**Crystals that contain tellurium, formation energy, effective hole mass and volume per atom**

For 15 crystals that contain tellurium I ran r2SCAN+D3(BJ) calculations in VASP 6.6.1 to get the formation energy, effective hole mass and volume per atom. The values are in the table.

| crystal | formation energy (eV/atom) | hole mass (mₑ) | volume per atom (Å³) |
|---|---|---|---|
| K3NaTeSeO6 (P3) | −1.6798 | 2.00 | 17.2 |
| Mo4TeSe3S4 (Pm) | −0.8277 | 0.93 | 19.7 |
| Mo4TeSe4S3 (P3m1) | −0.7775 | 1.14 | 20.0 |
| Hg2TeO3 (Pma2) | −0.7120 | 0.80 | 19.6 |
| Al8Te3Se3S2 (Pm) | −0.6831 | 0.34 | 26.4 |
| W3MoTe3SeS4 (Pm) | −0.6068 | 1.09 | 21.1 |
| Al2Ga6Te3Se3S2 (Pm) | −0.6023 | 0.38 | 26.0 |
| ScBiSb2Te6 (R3m) | −0.4800 | 0.28 | 32.6 |
| Ga4Te3Se (P-3m1) | −0.4591 | 0.22 | 28.9 |
| InTe (P-6m2) | −0.4496 | 0.18 | 35.9 |
| Bi2Sb2TeSe2S3 (Pm) | −0.3522 | 0.50 | 27.5 |
| CrGeTe3 (R-3) | −0.3158 | 0.41 | 28.1 |
| Bi6Te7Se2 (C2/m) | −0.2917 | 0.20 | 33.8 |
| Ga3SbTe4Se2 (Pm) | −0.2903 | 0.37 | 28.2 |
| Bi2Sb2Te5Se (R3m) | −0.2185 | 0.17 | 32.7 |

Where the volume per atom is larger, the formation energy is usually higher too. The rule is not strict. InTe and Ga3SbTe4Se2 do not fit the trend: volume per atom 35.9 Å³ against 28.2 Å³, yet formation energy −0.4496 eV/atom against −0.2903 eV/atom, so the formation energy of InTe is lower.

These calculations don't tell me whether all of these crystals can actually be made. Some exist only on paper.